Values of Young's modulus, density and bulk modulus for crystals of space group Cm that contain phosphorus

The table lists 10 crystals of space group Cm that contain phosphorus together with their Young's modulus, density and bulk modulus. All values were calculated with GFN1-xTB in tblite.

| crystal | Young's modulus (GPa) | density (g/cm³) | bulk modulus (GPa) |
|---|---|---|---|
| Al3Ga2InAs3P3 | 74 | 4.003 | 62.3 |
| AlGa2As2P | 82 | 4.231 | 60.2 |
| Al4Ga4As5PN2 | 88 | 4.372 | 64.1 |
| Ga3In3As2P4 | 75 | 4.710 | 67.0 |
| Al5GaAs4P2 | 82 | 3.601 | 67.0 |
| Al4Ga4P7N | 96 | 3.087 | 70.1 |
| AlGaIn3P5 | 81 | 4.081 | 70.1 |
| AlGa3InAs3P2 | 80 | 4.561 | 64.7 |
| Al7As3P4 | 88 | 2.972 | 69.1 |
| In2AsP | 51 | 5.111 | 59.8 |

In2AsP has the highest density in the table, 5.111 g/cm³. At the other end, Al7As3P4 has the lowest density, 2.972 g/cm³. On the whole, a higher density goes with a lower Young's modulus in this table. A few crystals may not follow this. Not every pair fits. Compare Al4Ga4As5PN2 (density 4.372 g/cm³, Young's modulus 88 GPa) with Al3Ga2InAs3P3 (density 4.003 g/cm³, Young's modulus 74 GPa). The density is higher for Al4Ga4As5PN2, and yet the Young's modulus is higher. Of the crystals in the table, 5 contain indium. These have a mean density of 4.493 g/cm³. The other crystals have a mean of 3.653 g/cm³.